# Table of elastic constant C12, minimum optical phonon frequency, Debye temperature and maximum zone-centre phonon frequency without LO shift for crystals of space group R3m

The table lists the elastic constant C12, minimum optical phonon frequency, Debye temperature and maximum zone-centre phonon frequency without LO shift of 20 crystals of space group R3m, calculated with PET-MAD-S 1.6+D3(BJ) in UPET.

```
crystal	C12 (GPa)	min. optical phonon at Γ (cm⁻¹)	elastic Debye temperature (K)	max. phonon at Γ, no LO shift (cm⁻¹)
Cd4HgTe3Se2	33.6	17.5	154.18	183
ZnCd4Te3Se2	32.9	20.6	174.53	220
Zn2CdHgS4	50.3	22.0	230.96	339
AlIn6As7	43.1	24.7	241.98	368
In6BAs7	47.2	25.4	234.72	622
ZnHgTeSe	31.7	28.4	173.25	180
AlGa3In3As7	39.5	28.4	282.09	374
AlGa3In3P7	47.2	34.9	359.18	456
MgZn4Se2S3	51.8	38.2	312.46	378
AlGa3Sb3As	36.2	40.3	275.98	339
Ga5SbAs2P2	39.0	41.0	332.14	377
Zn3Be2SeS4	56.1	49.5	411.09	653
AlGa3TlN5	107.2	51.3	515.97	777
Al4GaAsP4	48.5	58.1	473.64	484
B7Sb4P3	66.6	60.2	598.55	790
Al2AsP	46.3	89.9	447.49	421
Y2ScInN4	96.5	97.5	585.00	621
ScInN2	106.2	106.3	411.25	585
GaBP2	51.7	132.7	613.94	725
ZnGeN2	111.7	133.1	566.68	809
```

A higher minimum optical phonon frequency tends to go with a higher Debye temperature, although not in every case. ScInN2 has a higher minimum optical phonon frequency than AlGa3TlN5 (106.3 cm⁻¹ against 51.3 cm⁻¹), yet its Debye temperature is lower, at 411.25 K against 515.97 K. The tendency is also broken by ZnHgTeSe and AlIn6As7, since the higher minimum optical phonon frequency belongs to ZnHgTeSe (28.4 cm⁻¹, against 24.7 cm⁻¹ for AlIn6As7) while ZnHgTeSe has the lower Debye temperature (173.25 K, against 241.98 K). Averaged over the 3 crystals that contain tellurium, the Debye temperature is 167.32 K, compared with 405.48 K for the remaining entries. Among the crystals listed, GaBP2 has the highest Debye temperature, at 613.94 K, and Cd4HgTe3Se2 the lowest Debye temperature, at 154.18 K.